Bulk modulus, elastic constant C44 and minimum direct gap of crystals that contain tellurium

The table below gives the calculated bulk modulus, elastic constant C44 and minimum direct gap of 11 crystals that contain tellurium, obtained with PBE+D3(BJ) in the unnamed plane-wave code.

| crystal | structure | bulk modulus (GPa) | C44 (GPa) | minimum direct gap (eV) |
|---|---|---|---|---|
| CaAsTe3 | R-3 | 15.4 | 14 | 0.9 |
| InTe | P6_3/mmc | 23.1 | 9 | 0.3 |
| AlGaTe2 | P3m1 | 26.4 | 10 | 1.0 |
| Ga2In2TeSe3 | P3m1 | 27.7 | 11 | 0.2 |
| Ga4TeSe2S | P3m1 | 30.4 | 10 | 0.6 |
| AlSbTeSe2 | R3m | 37.7 | 14 | 0.5 |
| ScBiTe2Se | R3m | 40.9 | 30 | 0.6 |
| WMoTe2Se2 | P-6m2 | 53.2 | 27 | 0.5 |
| WTeSe | P-6m2 | 53.7 | 27 | 0.7 |
| W2TeSe3 | P-3m1 | 55.7 | 24 | 1.0 |
| WTeS | P6_3mc | 60.6 | 29 | 1.5 |

At the top end, WTeS reaches a bulk modulus of 60.6 GPa, and at the bottom end CaAsTe3 has 15.4 GPa. Crystals with a higher elastic constant C44 tend to have a higher bulk modulus as well. The tendency does not hold for CaAsTe3 against Ga4TeSe2S: the elastic constant C44 is higher for CaAsTe3 (14 GPa against 10 GPa), whereas its bulk modulus is lower (15.4 GPa against 30.4 GPa). Averaged over the 4 crystals that contain tungsten, the bulk modulus is 55.8 GPa. For the others it is 28.8 GPa.

Whether each of these crystals can actually be made is not something these calculations show. Some exist only on paper.